What follows is a table of band gap and effective electron mass for 12 crystals that contain boron, computed with PBE in VASP.

```
crystal           band gap (eV)  electron mass (mₑ)
ScB3N4 (Cm)                0.75                1.14
Al3In2BN6 (Cm)             1.58                0.23
B3Sb2As (P3m1)             0.56                0.34
Ba2HgB2O6 (R-3m)           1.45                0.39
B5Sb3As2 (R3m)             0.68                0.32
Cd2B2O5 (P-1)              2.45                0.43
NaLiB2O4 (I-4)             6.80                0.64
Cs2GaBSe6 (P2_1)           1.67                0.85
Al4GaBN6 (Cm)              3.46                0.35
YGa2B3N6 (P3m1)            0.90                1.88
Sc2PbB2Se7 (R32)           1.88                2.36
Al6GaBN8 (Cm)              3.67                0.31
```

Sc2PbB2Se7 has the largest effective electron mass here (2.36 mₑ), and Al3In2BN6 the smallest (0.23 mₑ). Comparing effective electron mass with band gap across the table, I don't see a clear pattern. The 3 crystals that contain aluminium have a mean effective electron mass of 0.30 mₑ, the others one of 0.93 mₑ.